Calculations with PBEsol, performed in VASP 6.6.1, provide the Poisson's ratio, mean nearest-neighbour distance and electronic permittivity of the 6 crystals of two elements shown below.

| crystal | Poisson's ratio | mean nearest-neighbour distance (Å) | electronic relative permittivity |
|---|---|---|---|
| TeO3 (R-3c) | 0.1198 | 1.935 | 5.30 |
| Al2O3 (R-3) | 0.2281 | 1.854 | 3.16 |
| AlAs (zinc blende) | 0.2695 | 2.460 | 9.57 |
| BaH2 (Pnma) | 0.2768 | 2.639 | 4.59 |
| InF3 (ReO3 type) | 0.3305 | 2.073 | 2.13 |
| CsN3 (P4/mmm) | 0.3650 | 1.699 | 2.71 |

Values of the Poisson's ratio extend from 0.3650 in the case of CsN3 to 0.1198 in the case of TeO3. As a rule, though with some exceptions, the Poisson's ratio is lower for crystals whose electronic permittivity is higher. Compared with TeO3, AlAs has a higher electronic permittivity (9.57 versus 5.30) but a higher Poisson's ratio (0.2695 versus 0.1198), contrary to the general pattern.